Crystals of three elements: effective hole mass, effective electron mass and Young's modulus

For 10 crystals of three elements, the table gives the effective hole mass, effective electron mass and Young's modulus. These are calculated values, obtained with rVV10 in VASP.

```
crystal	hole mass (mₑ)	electron mass (mₑ)	Young's modulus (GPa)
MgSc2Se4 (R-3m)	1.4	1.93	24
GeSnS2 (Pmn2_1)	0.4	0.35	46
Ge4SeS3 (R3m)	0.4	0.35	59
Ge4Se3S (R3m)	0.2	0.36	55
GeSnO2 (P4mm)	1.1	0.31	52
Si2SeS3 (P-3m1)	0.6	0.38	69
WMo3S8 (P-6m2)	0.8	0.68	92
Si4Se7S (P3m1)	0.4	0.40	61
MoTeSe (P6_3mc)	1.1	0.57	72
Pb3I5Br (P3m1)	0.8	0.41	18
```

The effective electron mass and the Young's modulus do not appear to be related in any clear way here.